## Films that contain fluorine: surface energy and mean nearest-neighbour distance

We ran SevenNet-l3i5 calculations in SevenNet for 19 films that contain fluorine, and the table gives their surface energy and mean nearest-neighbour distance.

```
crystal         crystal structure    film  surface energy (J/m²)  mean nearest-neighbour distance (Å)
PbClF(11-20)             P6_3/mmc   4.3 Å                    0.2                                 2.48
Cs2YAgF6(110)               Fm-3m  10.0 Å                    0.2                                 2.39
BaClF(100)                 P4/nmm   4.4 Å                    0.3                                 2.75
NaF(001)                rock salt   9.4 Å                    0.3                                 2.34
CaClF(11-20)             P6_3/mmc   3.9 Å                    0.3                                 2.40
Rb2SnF6(11-20)              P-3m1   9.3 Å                    0.3                                 2.19
Cs3AlF6(110)                Fm-3m   9.8 Å                    0.3                                 2.19
PdF2(001)                  rutile   3.5 Å                    0.4                                 1.97
CaF2(111)                fluorite   6.3 Å                    0.4                                 2.36
YAgF4(11-20)                 R-3m   7.9 Å                    0.4                                 2.24
ZnPbPF(100)                P4/nmm   5.9 Å                    0.4                                 2.41
Rb2NaCoF6(110)              Fm-3m   6.1 Å                    0.4                                 2.09
BaCa2F6(10-10)              P-3m1  10.5 Å                    0.5                                 2.32
MgZnF4(100)               P-42_1m   9.5 Å                    0.5                                 1.99
CrCuF4(100)                  Cmmm  13.5 Å                    0.6                                 1.98
MgF2(110)                  rutile  13.1 Å                    0.6                                 1.98
NaMgF3(100)                  Pnma  11.0 Å                    0.6                                 2.03
AlFeF5(100)                  Immm   5.4 Å                    0.7                                 1.83
ZrSiN2F2(010)                Fdd2   7.4 Å                    0.9                                 1.74
```

There is a tendency for the mean nearest-neighbour distance to be smaller in crystals whose surface energy is higher. The tendency does not hold for ZnPbPF(100) and Rb2SnF6(11-20). The surface energy of ZnPbPF(100) is higher, at 0.4 J/m² against 0.3 J/m², but its mean nearest-neighbour distance is larger: 2.41 Å against 2.19 Å. For the mean nearest-neighbour distance, the two ends of the table are ZrSiN2F2(010) at 1.74 Å and BaClF(100) at 2.75 Å.